## Computed values of density of states near the Fermi level and work function for films with (100) faces

Every value in the table below is a calculated one: VASP was used with r2SCAN to obtain the density of states near the Fermi level and work function of 11 films with (100) faces. The structures themselves come from an earlier relaxation with LDA, not from the method used for the properties.

\begin{tabular}{lrrrr}
\hline
crystal & crystal structure & film & DOS within 0.2 eV of the Fermi level (states/eV per atom) & work function (eV) \\
\hline
Al2GaAsN2(100) & I-4m2 & 6.8 Å & 0.09 & 3.499 \\
TiWO4(100) & I-4m2 & 5.8 Å & 0.30 & 4.056 \\
Ta5VC6(100) & C2/m & 6.6 Å & 0.38 & 3.323 \\
LuNi2B2C(100) & I4/mmm & 6.8 Å & 0.44 & 4.304 \\
LaPd2Sb2(100) & P4/nmm & 9.2 Å & 0.47 & 4.173 \\
Sc2Ni2Sn(100) & P4/mbm & 7.0 Å & 0.66 & 3.481 \\
Fe2Ni3(100) & C2/m & 3.5 Å & 0.71 & 4.604 \\
NbMoAs2(100) & Imm2 & 10.0 Å & 0.71 & 4.369 \\
Pd4S(100) & P-42\_1c & 5.1 Å & 0.95 & 5.115 \\
Co4Ru3(100) & C2/m & 12.4 Å & 1.55 & 4.848 \\
PdPt(100) & P4/nmm & 5.5 Å & 1.83 & 5.243 \\
\hline
\end{tabular}

PdPt(100) stands out with the highest density of states near the Fermi level in the table (1.83 states/eV per atom), while the lowest density of states near the Fermi level belongs to Al2GaAsN2(100) (0.09 states/eV per atom). The work function follows the density of states near the Fermi level fairly well here. In most pairs of crystals, the one with the higher density of states near the Fermi level also has the larger work function.

Not every pair follows this pattern. Compare Ta5VC6(100) and Al2GaAsN2(100): Ta5VC6(100) has the higher density of states near the Fermi level, 0.38 states/eV per atom to 0.09 states/eV per atom, and still its work function, 3.323 eV, is smaller than the 3.499 eV of Al2GaAsN2(100). Taking the mean density of states near the Fermi level of the 3 crystals that contain palladium gives 1.08 states/eV per atom, and the same mean for all the others gives 0.60 states/eV per atom.